Lattice parameter a, band gap and density of crystals of space group P6_3mc that contain sulfur

The table below lists the lattice parameter a, band gap and density of 10 crystals of space group P6_3mc that contain sulfur, all calculated with rev-vdW-DF2 in VASP 6.6.1.

\begin{tabular}{lrrr}
\hline
crystal & a (Å) & band gap (eV) & density (g/cm³) \\
\hline
VS2 & 3.160 & 0.000 & 3.768 \\
GeS & 3.591 & 0.000 & 3.894 \\
In2CuS4 & 3.834 & 0.000 & 4.473 \\
SnS & 3.908 & 0.000 & 4.764 \\
MgPbSeS & 4.052 & 1.302 & 5.209 \\
ZnPbSeS & 3.936 & 0.575 & 6.213 \\
CdPbSeS & 4.125 & 1.008 & 6.250 \\
HgPbSeS & 4.150 & 0.557 & 7.444 \\
WS2 & 3.187 & 0.000 & 7.759 \\
ReSeS & 3.158 & 0.000 & 8.887 \\
\hline
\end{tabular}

The density ranges from 3.768 g/cm³ for VS2 to 8.887 g/cm³ for ReSeS. If the crystals are sorted by density, their band gap shows no clear pattern. Only one element differs between the members of the series ZnPbSeS 6.213 g/cm³, CdPbSeS 6.250 g/cm³, HgPbSeS 7.444 g/cm³, moving down a group, and the density increases throughout.